**The defect formation energy, maximum atomic spin moment and maximum gap near the Fermi level of point defects in crystals that contain boron**

With PBE in SIESTA 5.4.2, the defect formation energy, maximum atomic spin moment and maximum gap near the Fermi level were calculated for 6 point defects in crystals that contain boron. The results are listed in the table.

```
crystal	crystal structure	defect	defect formation energy (eV)	max. spin moment of an atom (μB)	max. gap near the Fermi level (eV)
FeBO3	R-3c	B vacancy, cell of 39 atoms	6.815	3.9	0.3
BP	I-4m2	P vacancy, +1.6% biaxial strain in the (001) plane, cell of 31 atoms	5.950	0.2	0.6
GaBO3	R-3c	B vacancy, cell of 39 atoms	10.101	0.8	2.7
AlB4P5	Cm	P vacancy (site 4 of 5), cell of 29 atoms	5.285	0.4	0.2
AlBN2	R3m	B vacancy, cell of 27 atoms	6.441	0.4	2.1
In5BN6	Cm	N interstitial, cell of 37 atoms	1.879	0.5	0.2
```

The defect formation energy ranges from 1.879 eV for the N interstitial in In5BN6 to 10.101 eV for the B vacancy in GaBO3. In most cases, a larger maximum gap near the Fermi level goes with a higher defect formation energy. Exceptions may occur. Against this tendency, the defect formation energy of the P vacancy in BP (5.950 eV) is lower than that of the B vacancy in FeBO3 (6.815 eV), although the P vacancy in BP has a larger maximum gap near the Fermi level (0.6 eV against 0.3 eV). Only neutral defects are treated here. Their energies assume that atoms are exchanged with the pure elements.